### A table of change in volume per atom and distance to the site's neighbours for point defects in crystals that contain mercury

This table covers 8 point defects in crystals that contain mercury. For each, it gives the change in volume per atom and distance to the site's neighbours, calculated with PBEsol in CP2K.

| crystal | crystal structure | defect | change in volume (%) | mean distance to neighbours (Å) |
|---|---|---|---|---|
| HgTe | zinc blende | 25% I | 7.2 | 3.11 |
| Cd3Hg3Te4Se2 | Cm | Cl-doped, cell of 24 atoms | 2.4 | 2.98 |
| HgS | zinc blende | 6.25% Cl | 1.8 | 2.87 |
| CdHg2Te3 | C2 | 8.33% Bi | 0.0 | 2.84 |
| Cu2HgSnSe4 | I-42m | Bi-doped, cell of 40 atoms | 0.8 | 2.81 |
| CdHgTeSe | P3m1 | Cu-doped, cell of 36 atoms | −2.0 | 2.53 |
| ZnCdHg4Se6 | Cm | 4.17% P | −0.8 | 2.44 |
| CdHgPI | Pmm2 | 12.5% Al | −0.3 | 2.35 |

HgTe with 25% I has the largest change in volume per atom, 7.2 %. Cu-doped CdHgTeSe has the smallest change in volume per atom, −2.0 %. A trend links the two properties. When the distance to the site's neighbours is larger, the change in volume per atom is usually larger as well. Cu-doped CdHgTeSe and CdHgPI with 12.5% Al go against this trend. The distance to the site's neighbours of Cu-doped CdHgTeSe is larger (2.53 Å against 2.35 Å). Yet its change in volume per atom is smaller: −2.0 % against −0.3 %. On average, the change in volume per atom is −0.1 % for the 5 crystals that contain cadmium. For the rest, it is 3.3 %.